Lattice parameter b and Fermi velocity of crystals of space group Pmmm that contain ruthenium

Each row of the table is one of 7 crystals of space group Pmmm that contain ruthenium. The columns hold lattice parameter b and Fermi velocity. These were obtained from calculations with PBE in VASP 6.6.1.

| crystal | b (Å) | mean Fermi velocity (×10⁵ m/s) |
|---|---|---|
| NbCoRuMo | 3.9191 | 4.3 |
| TaRu2W | 3.6583 | 4.1 |
| TaCoIrRu | 3.8209 | 3.9 |
| TaCoRhRu | 3.8190 | 3.7 |
| CoNiRu2 | 3.6572 | 3.4 |
| Fe2PdRu | 3.6691 | 2.8 |
| MnCoNiRu | 3.6053 | 2.6 |

Of all crystals in the table, NbCoRuMo has the highest Fermi velocity, with 4.3 ×10⁵ m/s. MnCoNiRu has the lowest, with 2.6 ×10⁵ m/s. As a rule, the Fermi velocity is higher in crystals whose lattice parameter b is larger. Compare TaCoRhRu with TaRu2W. The lattice parameter b is 3.8190 Å for TaCoRhRu and 3.6583 Å for TaRu2W, so it is larger for TaCoRhRu. The Fermi velocity is 3.7 ×10⁵ m/s for TaCoRhRu and 4.1 ×10⁵ m/s for TaRu2W, which is lower for TaCoRhRu. Compare TaRu2W with Fe2PdRu. Their lattice parameter b values, 3.6583 Å and 3.6691 Å, are nearly the same. Their Fermi velocity values, 4.1 ×10⁵ m/s and 2.8 ×10⁵ m/s, are clearly different. Of the crystals in the table, 3 contain tantalum. Their mean Fermi velocity is 3.9 ×10⁵ m/s. For the rest the mean is 3.3 ×10⁵ m/s.